**Point defects in crystals that contain zinc: calculated defect formation energy and gap between filled and empty levels**

The table below summarises the defect formation energy and gap between filled and empty levels of 6 point defects in crystals that contain zinc. All values were obtained from PBEsol calculations performed in ABINIT 10.8.3.

```json
[
  {"crystal": "Zn4Hg2SeS5", "crystal structure": "R3m", "defect": "Hg vacancy (next to 3 S and 1 Se), cell of 35 atoms", "defect formation energy (eV)": 2.099, "gap between filled and empty levels (eV)": 0.0},
  {"crystal": "Zn2SiGeN4", "crystal structure": "Pc", "defect": "Si interstitial, cell of 33 atoms", "defect formation energy (eV)": 5.873, "gap between filled and empty levels (eV)": 0.7},
  {"crystal": "Zn2SeS", "crystal structure": "Cm", "defect": "Se interstitial, cell of 25 atoms", "defect formation energy (eV)": 2.654, "gap between filled and empty levels (eV)": 1.0},
  {"crystal": "Zn3P2S8", "crystal structure": "P-4n2", "defect": "S vacancy (3-fold site), cell of 25 atoms", "defect formation energy (eV)": 1.949, "gap between filled and empty levels (eV)": 1.8},
  {"crystal": "MgZn2O3", "crystal structure": "P-3m1", "defect": "Mg-on-Zn antisite, +3% biaxial strain in the (0001) plane, cell of 24 atoms", "defect formation energy (eV)": -2.800, "gap between filled and empty levels (eV)": 1.8},
  {"crystal": "Zn3SeS2", "crystal structure": "I-4m2", "defect": "Se vacancy, −1.5% biaxial strain in the (001) plane, cell of 29 atoms", "defect formation energy (eV)": 3.172, "gap between filled and empty levels (eV)": 1.9}
]
```

The Se vacancy in Zn3SeS2 shows the largest gap between filled and empty levels of the set (1.9 eV). At the other end lies the Hg vacancy in Zn4Hg2SeS5, with 0.0 eV. The data provide no clear evidence of a correlation between the gap between filled and empty levels and the defect formation energy. Only neutral defects are considered, and their energies correspond to atoms being exchanged with the pure elements.